**Maximum gap near the Fermi level and substitution energy of selected point defects in crystals that contain tantalum**

Below, 11 point defects in crystals that contain tantalum with their maximum gap near the Fermi level and substitution energy, each value calculated at the PBEsol level in Quantum ESPRESSO.

| crystal | crystal structure | defect | max. gap near the Fermi level (eV) | substitution energy (eV) |
|---|---|---|---|---|
| MgTa2O6 | P4_2/mnm | Ir-doped, cell of 36 atoms | 1.54 | 8.45 |
| LiTaO3 | Cmcm | Br-doped, cell of 30 atoms | 2.41 | 3.83 |
| YTaO4 | P2/c | W-doped, cell of 24 atoms | 3.13 | 3.64 |
| Ta2O5 | Pbam | W-doped, cell of 28 atoms | 2.79 | 3.42 |
| LiTa2AgO6 | R3 | W-doped, cell of 40 atoms | 1.56 | 3.28 |
| ScTaO4 | Pnc2 | Zr-doped, cell of 24 atoms | 3.35 | 1.36 |
| KNaTaNbO6 | Pmmm | Ti-doped, cell of 40 atoms | 1.84 | 1.33 |
| TaNbO5 | Pm | Zr-doped, cell of 28 atoms | 1.83 | 0.79 |
| KTaO3 | cubic perovskite | Nb-doped, cell of 40 atoms | 1.99 | 0.70 |
| Ba2TaBiO6 | R-3 | Sb-doped, cell of 40 atoms | 2.29 | 0.08 |
| Ba4Ta2O9 | P6_3/m | Sr-doped, cell of 30 atoms | 4.19 | -0.68 |

Sorted by substitution energy, the maximum gap near the Fermi level values are scattered without a clear pattern. The largest maximum gap near the Fermi level in the table belongs to Sr-doped Ba4Ta2O9 (4.19 eV), the smallest to Ir-doped MgTa2O6 (1.54 eV). Only neutral defects are considered, and their energies take the pure elements as the source and sink of atoms.